Using PBEsol calculations run in VASP 6.6.1, the elastic constant C11, mean nearest-neighbour distance and density of states near the Fermi level were determined for 7 crystals that contain ruthenium. The results are shown below.

```
crystal            structure  C11 (GPa)  mean nearest-neighbour distance (Å)  DOS within 0.2 eV of the Fermi level (states/eV per atom)
RhRu3                  P-6m2        601                                 2.62                                                       0.84
Ti2RuMo2              I4/mmm        430                                 2.65                                                       0.48
Al2RhRu              Heusler        390                                 2.57                                                       0.29
Al4CoRh2Ru              P4mm        356                                 2.53                                                       0.30
RuPbO3      cubic perovskite        301                                 2.13                                                       0.65
NbAlNiRu                P4mm        264                                 2.56                                                       0.86
Ni2RuSi6               P-3m1        230                                 2.35                                                       0.26
```

Among all entries, the highest elastic constant C11 is found for RhRu3 and the lowest elastic constant C11 for Ni2RuSi6, with values of 601 GPa and 230 GPa respectively. Sorting the crystals by elastic constant C11 reveals a general tendency for the mean nearest-neighbour distance to be larger where the elastic constant C11 is higher. The trend does not hold for every pair. For RhRu3 the elastic constant C11 is 601 GPa, higher than the 430 GPa of Ti2RuMo2, but the mean nearest-neighbour distance of RhRu3 is 2.62 Å, which is smaller than the 2.65 Å found for Ti2RuMo2. Averaged over the 3 crystals that contain rhodium, the elastic constant C11 is 449 GPa, compared with 306 GPa for the others.